## Calculated values of maximum zone-centre phonon frequency without LO shift and formation energy for crystals of three elements

For 14 crystals of three elements, the maximum zone-centre phonon frequency without LO shift and formation energy were calculated with PET-OMat-S, using UPET 0.3.1. The results are collected in the following table.

```
crystal	max. phonon at Γ, no LO shift (cm⁻¹)	formation energy (eV/atom)
Cr3FeC4 (Pmmm)	688.0	0.22
TiCuAg2 (P3m1)	235.7	0.07
Au2Ge2S5 (P-3m1)	239.6	0.05
CoCu6Pt (P-6m2)	238.4	0.04
MnFeNi2 (P4mm)	272.9	0.00
GaAu4Sb (R3)	161.9	-0.01
GaIn4N5 (R3m)	616.4	-0.03
Fe3SiSn (R3m)	315.5	-0.05
InAu6Sn (Fm-3m)	120.9	-0.06
CdSiN2 (R3m)	1039.2	-0.13
CuAu2Sn3 (Cm)	205.7	-0.15
NbAl10Mo (P312)	372.8	-0.23
Cd2SeS (R3m)	246.4	-0.63
VWN2 (P6_3/mmc)	666.1	-0.76
```

Of all the crystals listed, CdSiN2 had the highest maximum zone-centre phonon frequency without LO shift and InAu6Sn the lowest. Between the maximum zone-centre phonon frequency without LO shift and the formation energy, no clear relation could be made out for these crystals.